For 7 point defects in crystals that contain iridium, the distance to the site's neighbours, change in volume per atom and density of states near the Fermi level were calculated with PBEsol in the unnamed code. The values are collected in the following table.

```
crystal  crystal structure                      defect  mean distance to neighbours (Å)  change in volume (%)  DOS within 0.4 eV of the Fermi level (states/eV per atom)
Ir                     fcc  Ge-doped, cell of 27 atoms                            2.704                  0.08                                                      0.913
NbIr3           Cu3Au type                    8.33% Co                            2.704                 -1.47                                                      0.464
IrRu                    Cm  Mo-doped, cell of 30 atoms                            2.694                  0.36                                                      0.888
Cr3Ir                Pm-3n                      25% Co                            2.478                 -2.43                                                      1.315
Ir3Si               I4/mcm                    12.5% Ge                            2.550                  0.51                                                      0.589
AlInIr6             P4/mmm  Au-doped, cell of 32 atoms                            2.815                  0.59                                                      0.959
IrO2              P4_2/mnm  Er-doped, cell of 24 atoms                            2.124                  3.89                                                      0.660
```

The density of states near the Fermi level ranges from 0.464 states/eV per atom for NbIr3 with 8.33% Co to 1.315 states/eV per atom for Cr3Ir with 25% Co. Within this set, the density of states near the Fermi level does not follow the change in volume per atom in any clear way.